We used GPAW with PBE to calculate the effective electron mass and band gap of 12 crystals that contain titanium, and the table summarizes what came out. We took structures that had already been relaxed with PBEsol.

| crystal | structure | electron mass (mₑ) | band gap (eV) |
|---|---|---|---|
| Y2Ti4AgAuO12 | Pm | 6.225 | 1.45 |
| BaTiAl2O6 | R32 | 1.049 | 1.59 |
| TiSiO4 | I4_1md | 1.976 | 1.64 |
| SrTi2PbO6 | Imm2 | 0.702 | 2.15 |
| KLaHfTiO6 | Pmm2 | 1.080 | 2.31 |
| BaSrZrTiO6 | Pmmm | 0.602 | 2.36 |
| HfTiPb2O6 | Fm-3m | 0.796 | 2.42 |
| BaSrHfTiO6 | Pmm2 | 0.658 | 2.56 |
| TiZnO3 | C2/m | 1.455 | 3.03 |
| Ti2ZnCdO6 | R3 | 2.461 | 3.13 |
| TiCO4 | P6_3mc | 2.842 | 3.57 |
| Hf2TiSi3O12 | P2 | 2.585 | 4.41 |

Of all the crystals listed, Y2Ti4AgAuO12 has the largest effective electron mass (6.225 mₑ) and BaSrZrTiO6 the smallest (0.602 mₑ). Sorting the crystals by band gap gives no clear ordering of the effective electron mass.